**Point defects in crystals that contain cobalt: maximum shift of a host atom, outward shift of the neighbours, maximum atomic spin moment and density of states near the Fermi level**

For 7 point defects in crystals that contain cobalt, the table lists maximum shift of a host atom, outward shift of the neighbours, maximum atomic spin moment and density of states near the Fermi level as calculated at the PBEsol level in Quantum ESPRESSO 7.5.

| crystal | crystal structure | defect | max. shift of a host atom (Å) | mean outward shift of neighbours (Å) | max. spin moment of an atom (μB) | DOS within 0.4 eV of the Fermi level (states/eV per atom) |
|---|---|---|---|---|---|---|
| Fe3Co2Ni | P4/mmm | Fe vacancy (next to 8 Co and 6 Fe), cell of 23 atoms | 0.1 | -0.027 | 2.75 | 0.878 |
| FeCo | Cmmm | Fe vacancy, cell of 31 atoms | 0.1 | -0.052 | 2.68 | 0.904 |
| CoNi3Pd4 | R-3m | Ni-on-Co antisite, cell of 32 atoms | 0.0 | 0.008 | 2.07 | 1.392 |
| CoPt | P4/mmm | Co vacancy, cell of 31 atoms | 0.0 | -0.005 | 2.04 | 1.139 |
| TiCo2 | cubic Laves | Co-on-Ti antisite, cell of 24 atoms | 0.1 | -0.043 | 1.38 | 1.368 |
| Al3CoCu2 | P4/mmm | Al vacancy (next to 6 Al and 8 Cu), cell of 23 atoms | 0.1 | -0.080 | 0.52 | 0.347 |
| CaCo2P2 | I4/mmm | Ca vacancy, cell of 24 atoms | 0.0 | -0.008 | 0.46 | 0.665 |

Of all entries, the Ni-on-Co antisite in CoNi3Pd4 shows the largest outward shift of the neighbours (0.008 Å) and the Al vacancy in Al3CoCu2 the smallest (-0.080 Å). I see a general tendency for the maximum shift of a host atom to decrease as the outward shift of the neighbours increases.